### Crystals of space group R3 that contain oxygen compared by band gaps

With PBEsol in Quantum ESPRESSO, we calculate the band gaps of 11 crystals of space group R3 that contain oxygen and list them below. The calculations start from crystal structures that PBE has already relaxed. The column of mean atomic mass needs no calculation. We read it off the formula.

```
crystal        band gap (eV)  mean atomic mass (u)
Al3InO6                3.411                    29
YSc2AlO6               4.328                    30
Sc4Al2GaInO12          3.642                    31
Li2TaPO6               3.316                    32
NaLiNbSbO6             2.591                    34
Li2TaAsO6              2.865                    37
YScAlInO6              3.583                    37
Li2TaSbO6              3.022                    41
NaLiTa2O6              3.315                    49
ZnCdSn2O6              1.029                    51
LaRu2SbO6              0.000                    56
```

The band gap is largest for YSc2AlO6 and smallest for LaRu2SbO6: 4.328 eV against 0.000 eV. Crystals with a higher mean atomic mass mostly have a smaller band gap. The tendency fails for NaLiTa2O6 against NaLiNbSbO6: the mean atomic mass of NaLiTa2O6 is higher (49 u versus 34 u), and still its band gap is larger (3.315 eV versus 2.591 eV).